**Crystals that contain gold: density and Fermi velocity**

Calculations with SCAN in VASP 6.6.1 gave the density and Fermi velocity of 16 crystals that contain gold, which are collected in the table.

<table>
<tr><th>crystal</th><th>structure</th><th>density (g/cm³)</th><th>mean Fermi velocity (×10⁵ m/s)</th></tr>
<tr><td>TiAu</td><td>P4/nmm</td><td>12.32</td><td>4.16</td></tr>
<tr><td>Ag3Au</td><td>Fm-3m</td><td>12.66</td><td>12.99</td></tr>
<tr><td>CuAu2</td><td>I4/mmm</td><td>16.69</td><td>11.29</td></tr>
<tr><td>NiAuSnSb</td><td>P3m1</td><td>10.61</td><td>7.61</td></tr>
<tr><td>AuS</td><td>zinc blende</td><td>8.87</td><td>5.90</td></tr>
<tr><td>CuAu</td><td>P4/mmm</td><td>15.29</td><td>11.08</td></tr>
<tr><td>AlAu</td><td>Fd-3m</td><td>11.37</td><td>7.85</td></tr>
<tr><td>MgAgAuSn</td><td>F-43m</td><td>9.93</td><td>9.17</td></tr>
<tr><td>AuPt</td><td>P4/mmm</td><td>20.50</td><td>5.62</td></tr>
<tr><td>AuS</td><td>wurtzite</td><td>8.97</td><td>5.05</td></tr>
<tr><td>MgAuSn</td><td>half-Heusler</td><td>8.73</td><td>10.50</td></tr>
<tr><td>Mg2CdAu</td><td>Heusler</td><td>8.23</td><td>13.51</td></tr>
<tr><td>ScAu</td><td>CsCl type</td><td>10.59</td><td>6.84</td></tr>
<tr><td>GaAu3</td><td>Cu3Au type</td><td>16.43</td><td>9.87</td></tr>
<tr><td>InAuP2</td><td>P-4m2</td><td>7.03</td><td>6.69</td></tr>
<tr><td>InAuSb2</td><td>P-4m2</td><td>7.40</td><td>7.22</td></tr>
</table>

The highest Fermi velocity in the table is that of Mg2CdAu, at 13.51 ×10⁵ m/s, and the lowest is that of TiAu, at 4.16 ×10⁵ m/s. The values of the Fermi velocity and of the density appear unrelated in this table.